Calculated values of formation energy, maximum zone-centre phonon frequency without LO shift and minimum optical phonon frequency for 14 crystals of space group Cmmm are collected in the table. The calculations used PET-OMat-S in UPET 0.3.1.

<table>
<tr><th>crystal</th><th>formation energy (eV/atom)</th><th>max. phonon at Γ, no LO shift (cm⁻¹)</th><th>min. optical phonon at Γ (cm⁻¹)</th></tr>
<tr><td>CrSnS4</td><td>−0.2840</td><td>345.55</td><td>−163</td></tr>
<tr><td>NbMoS4</td><td>−0.6577</td><td>441.22</td><td>42</td></tr>
<tr><td>AlIn3Pd2</td><td>−0.4149</td><td>218.67</td><td>50</td></tr>
<tr><td>In3Ni2Cu</td><td>−0.1358</td><td>232.04</td><td>58</td></tr>
<tr><td>Ba2Pd5Pt5</td><td>−0.4533</td><td>225.09</td><td>59</td></tr>
<tr><td>Y2MgCdNi</td><td>−0.3540</td><td>209.97</td><td>62</td></tr>
<tr><td>GdGa2Ni</td><td>−0.6290</td><td>268.80</td><td>64</td></tr>
<tr><td>TaNb2Ru9</td><td>−0.1277</td><td>196.10</td><td>73</td></tr>
<tr><td>Fe4Co3Pd</td><td>−0.0065</td><td>261.25</td><td>77</td></tr>
<tr><td>MgAl3</td><td>0.0207</td><td>314.89</td><td>91</td></tr>
<tr><td>NbWMo2</td><td>−0.0473</td><td>244.27</td><td>97</td></tr>
<tr><td>MnFe14Co</td><td>0.0063</td><td>312.27</td><td>113</td></tr>
<tr><td>FeNi7</td><td>−0.0366</td><td>293.91</td><td>139</td></tr>
<tr><td>TiMo</td><td>−0.0763</td><td>221.47</td><td>176</td></tr>
</table>

The formation energy is highest for MgAl3 (0.0207 eV/atom) and lowest for NbMoS4 (−0.6577 eV/atom). On the whole, the crystals with a higher formation energy are also those with a higher minimum optical phonon frequency, with some exceptions. CrSnS4 runs against this: its formation energy is higher than that of GdGa2Ni (−0.2840 eV/atom against −0.6290 eV/atom), yet its minimum optical phonon frequency, −163 cm⁻¹, is lower than the 64 cm⁻¹ of GdGa2Ni. Taking the 3 crystals that contain iron as one group, their mean formation energy is −0.0123 eV/atom, against −0.2872 eV/atom for the rest.

Imaginary phonon frequencies are written in the table as negative numbers. If any are present, the structure is not stable in the form shown.